This table gives calculated values, not measured ones: the lattice parameter a and transverse speed of sound of 13 crystals with the rock-salt structure, obtained with optB86b-vdW in VASP 6.6.1.

```
crystal  a (Å)  transverse speed of sound (km/s)
AlN      4.057                              7.39
VC       4.142                              6.14
ScN      4.492                              6.17
YN       4.879                              4.64
TaGe     5.248                              2.31
NbGe     5.256                              2.65
HfGe     5.417                              2.21
ZrGe     5.462                              2.70
YP       5.640                              3.74
YAs      5.791                              3.10
PbS      5.953                              2.07
YSb      6.161                              2.49
YBi      6.280                              2.01
```

The transverse speed of sound ranges from 2.01 km/s for YBi to 7.39 km/s for AlN. Where the transverse speed of sound is higher, the lattice parameter a is mostly smaller. Counter to this tendency, the lattice parameter a of YP (5.640 Å) is larger than that of TaGe (5.248 Å), even though the transverse speed of sound of YP is higher (3.74 km/s vs 2.31 km/s). Likewise, YAs reaches a higher transverse speed of sound than HfGe, 3.10 km/s compared with 2.21 km/s, while its lattice parameter a is larger, with 5.791 Å for YAs and 5.417 Å for HfGe. Among the 3 crystals that contain nitrogen, the mean transverse speed of sound is 6.07 km/s, against 2.94 km/s for all other entries. Replacing one element by the next heavier one in its group lowers the transverse speed of sound at each step: YN 4.64 km/s, YP 3.74 km/s, YAs 3.10 km/s, YSb 2.49 km/s, YBi 2.01 km/s.